Calculated values (optPBE-vdW, VASP) of the distance to the site's neighbours and change in volume per atom for 7 phosphorus-doped crystals follow.

\begin{tabular}{lrrrr}
\hline
crystal & crystal structure & defect & mean distance to neighbours (Å) & change in volume (\%) \\
\hline
SnSb4Se7 & P-3m1 & P-doped, cell of 48 atoms & 2.90 & -1.212 \\
Bi3Te2S & P-3m1 & P-doped, cell of 48 atoms & 2.78 & -1.203 \\
Hf5Te4 & I4/m & P-doped, cell of 27 atoms & 2.71 & -1.155 \\
Hf2PtS6 & P-3m1 & P-doped, cell of 36 atoms & 2.57 & -1.522 \\
Sc2C & CdI2 type & P-doped, cell of 27 atoms & 2.51 & 3.001 \\
AlAgO2 & Pna2\_1 & P-doped, cell of 32 atoms & 2.34 & 3.769 \\
Ta4N5 & I4/m & P-doped, cell of 36 atoms & 2.33 & 2.883 \\
\hline
\end{tabular}

- Where the distance to the site's neighbours is larger, the change in volume per atom is mostly smaller.
- P-doped Bi3Te2S and P-doped Hf2PtS6 do not fit. The distance to the site's neighbours is larger for P-doped Bi3Te2S (2.78 Å against 2.57 Å), while the change in volume per atom of P-doped Bi3Te2S is larger (-1.203 % against -1.522 %).
- Distance to the site's neighbours ranges from 2.33 Å for P-doped Ta4N5 to 2.90 Å for P-doped SnSb4Se7.